This report covers 11 crystals of three elements. Their maximum atomic spin moment and volume per atom were obtained from PBE calculations carried out in VASP and are given in the following table. The column for mean atomic mass requires no calculation, since it is determined by the formula.

```
crystal,structure,max. spin moment of an atom (μB),mean atomic mass (u),volume per atom (Å³)
Lu2NiSn3,P6_3/mmc,0.0,127.5,22.90
TlNiPd,Pnma,0.0,123.2,16.35
MnNi5Pd6,P4/mmm,3.8,82.2,13.54
Zr3Mn2Ga6,Pmmn,2.3,72.9,16.76
ScZn8Ni4,I4/mmm,0.0,61.8,13.87
ScGa6Fe6,Immm,1.9,61.4,13.89
Ni11Mo6C5,C2/m,0.0,58.2,10.71
ZrAlFe,Amm2,1.8,58.0,15.90
NiMo3C3,Cmcm,0.0,54.7,10.44
Y4Mn13B4,Cmmm,2.8,53.0,15.14
V4Co2C,Fd-3m,0.5,47.7,11.47
```

For these crystals, maximum atomic spin moment and mean atomic mass appear to vary independently of each other.